For 10 crystals that contain silicon, volume per atom and density were calculated with PBE in the unnamed code. The table sums up what came out. The mean atomic mass column is worked out from the formula and is not an output of the calculations.

\begin{tabular}{lrrr}
\hline
crystal & volume per atom (Å³) & mean atomic mass (u) & density (g/cm³) \\
\hline
Si2SnB3 (Imm2) & 14.7 & 34.55 & 3.9 \\
Hf4Si (I4/mmm) & 20.4 & 148.41 & 12.1 \\
SiCl3 (R-3) & 32.2 & 33.61 & 1.7 \\
SiC (P4\_3) & 11.9 & 20.05 & 2.8 \\
Si2C (P6/mmm) & 16.9 & 22.73 & 2.2 \\
SiSnTeSe3 (P-6m2) & 39.1 & 85.22 & 3.6 \\
IrRuSi3 (I4mm) & 13.6 & 75.51 & 9.2 \\
SiGe2 (CdI2 type) & 19.0 & 57.78 & 5.0 \\
Si2F3 (P6/mmm) & 12.3 & 22.63 & 3.1 \\
Si3Sn4 (R32) & 23.7 & 79.87 & 5.6 \\
\hline
\end{tabular}

Sorting by volume per atom mostly sorts by mean atomic mass as well: crystals with a larger volume per atom generally show a higher mean atomic mass. SiCl3 goes against this: its volume per atom is larger than that of IrRuSi3 (32.2 Å³ against 13.6 Å³), yet its mean atomic mass is lower (33.61 u against 75.51 u). The largest volume per atom in the table belongs to SiSnTeSe3, at 39.1 Å³, and the smallest to SiC, at 11.9 Å³.